### Numerical experiment: change in volume per atom, maximum gap near the Fermi level, substitution energy and distance to the site's neighbours of germanium-doped crystals

The following table gives the change in volume per atom, maximum gap near the Fermi level, substitution energy and distance to the site's neighbours of 15 germanium-doped crystals. The values are results of PBEsol calculations carried out in the unnamed code.

| crystal | crystal structure | defect | change in volume (%) | max. gap near the Fermi level (eV) | substitution energy (eV) | mean distance to neighbours (Å) |
|---|---|---|---|---|---|---|
| CaO | rock salt | Ge-doped, cell of 54 atoms | 3.430 | 1.5 | 10.3 | 2.637 |
| Al2PbO4 | Ama2 | Ge-doped, cell of 42 atoms | 0.417 | 3.7 | 5.1 | 1.771 |
| AlN | wurtzite | Ge-doped, +2.4% biaxial strain in the (0001) plane, cell of 48 atoms | 1.840 | 1.8 | 7.6 | 2.287 |
| Cs2AlAgCl6 | Fm-3m | Ge-doped, cell of 40 atoms | 1.106 | 2.1 | 2.9 | 2.504 |
| InP | wurtzite | Ge-doped, cell of 36 atoms | 0.639 | 0.4 | 1.4 | 2.582 |
| Sr4SnO6 | R-3c | Ge-doped, cell of 44 atoms | -1.478 | 3.0 | -0.2 | 1.971 |
| BeSnAs2 | I-42d | Ge-doped, cell of 32 atoms | -1.308 | 0.5 | 0.1 | 2.475 |
| LaFeBi2O6 | R3 | Ge-doped, cell of 30 atoms | -3.579 | 0.7 | 0.2 | 1.984 |
| CdTe | wurtzite | Ge-doped, cell of 36 atoms | -1.267 | 0.4 | 2.8 | 2.613 |
| Ti3PbO7 | P2_1/m | Ge-doped, cell of 44 atoms | -0.922 | 1.6 | 0.4 | 2.298 |
| MgCu2SiS4 | Pmn2_1 | Ge-doped, cell of 32 atoms | 0.900 | 1.4 | 0.9 | 2.243 |
| BeAg2SnS4 | I-4 | Ge-doped, cell of 32 atoms | -1.698 | 0.9 | 0.1 | 2.257 |
| SrBi2O6 | P-31m | Ge-doped, cell of 27 atoms | -3.343 | 1.2 | -0.9 | 1.912 |
| LaGaO3 | R-3c | Ge-doped, cell of 30 atoms | 1.650 | 2.6 | 2.3 | 1.992 |
| Zn2GaNO2 | Cmc2_1 | Ge-doped, cell of 36 atoms | 0.750 | 1.0 | 1.1 | 1.843 |

The substitution energy and the change in volume per atom broadly go together: crystals whose substitution energy is higher mostly have a larger change in volume per atom. Ge-doped CdTe and Ge-doped MgCu2SiS4 do not fit the pattern. With 2.8 eV, Ge-doped CdTe has a higher substitution energy than Ge-doped MgCu2SiS4 with 0.9 eV, yet the change in volume per atom of Ge-doped CdTe (-1.267 %) is smaller than that of Ge-doped MgCu2SiS4 (0.900 %). Ge-doped CaO shows the largest change in volume per atom in the table (3.430 %), Ge-doped LaFeBi2O6 the smallest (-3.579 %).

Each defect is neutral, and its energy is referred to the pure elements as the source or sink of atoms.